Computed lattice parameter c, volume per atom and density for crystals of space group I-42d that contain tellurium

We calculated the lattice parameter c, volume per atom and density of 9 crystals of space group I-42d that contain tellurium. The method was r2SCAN+D3(BJ). The calculations ran in the unnamed code. The mean atomic mass comes from the formula alone. No calculation was needed for it.

```
crystal   c (Å)  mean atomic mass (u)  volume per atom (Å³)  density (g/cm³)
Lu2GeTe  13.180                 137.5                  35.0              6.5
Tl2GeTe  13.170                 152.2                  34.6              7.3
MgHgTe2  13.023                 120.0                  34.0              5.9
AgInTe2  12.756                 119.5                  33.5              5.9
In2GeTe  12.752                 107.5                  32.3              5.5
Sc2GeTe  12.692                  72.5                  31.5              3.8
AlAgTe2  12.020                  97.5                  30.2              5.4
GaCuTe2  11.946                  97.1                  26.8              6.0
AlCuTe2  11.939                  86.4                  26.9              5.3
```

- The volume per atom ranges from 26.8 Å³ for GaCuTe2 to 35.0 Å³ for Lu2GeTe.
- As a rule, a larger volume per atom goes with a larger lattice parameter c in this table.
- An exception is AlCuTe2. Its volume per atom of 26.9 Å³ is larger than the 26.8 Å³ of GaCuTe2. Its lattice parameter c of 11.939 Å is smaller than the 11.946 Å of GaCuTe2.
- Averaged over the 4 crystals that contain germanium, the volume per atom is 33.4 Å³. Averaged over the others, it is 30.3 Å³.